### Table of band gaps for crystals that contain tin

The table lists the band gaps of 13 crystals that contain tin, calculated with SCAN in VASP. All structures had first been relaxed, using PBEsol. Unlike the other columns, the mean atomic mass comes from the formula alone.

| crystal | band gap (eV) | mean atomic mass (u) |
|---|---|---|
| SiGe2SnO8 (Cmm2) | 2.361 | 35 |
| SrSnO3 (cubic perovskite) | 2.068 | 51 |
| CaSn2PbO6 (Pmm2) | 2.001 | 58 |
| Ti2SnPbO6 (Fm-3m) | 1.633 | 52 |
| CaSnO2 (Pmma) | 0.999 | 48 |
| Hf3TiNi4Sn4 (P-43m) | 0.490 | 108 |
| Si4Sn (R3m) | 0.231 | 46 |
| Si2Sn (C2/m) | 0.000 | 58 |
| Cd3SnS4 (Cmmm) | 0.000 | 73 |
| AlAu2Sn (P-6m2) | 0.000 | 135 |
| Ag2AuSn (P4/mmm) | 0.000 | 133 |
| Ge5Sn3 (P3m1) | 0.000 | 90 |
| Ni2PdSn (Heusler) | 0.000 | 86 |

For the 5 crystals that contain oxygen, the mean band gap is 1.812 eV. For the rest it is 0.090 eV. A larger band gap tends to go with a lower mean atomic mass. Hf3TiNi4Sn4 and Si2Sn run against this: Hf3TiNi4Sn4 has the larger band gap (0.490 eV against 0.000 eV), yet its mean atomic mass is higher (108 u against 58 u).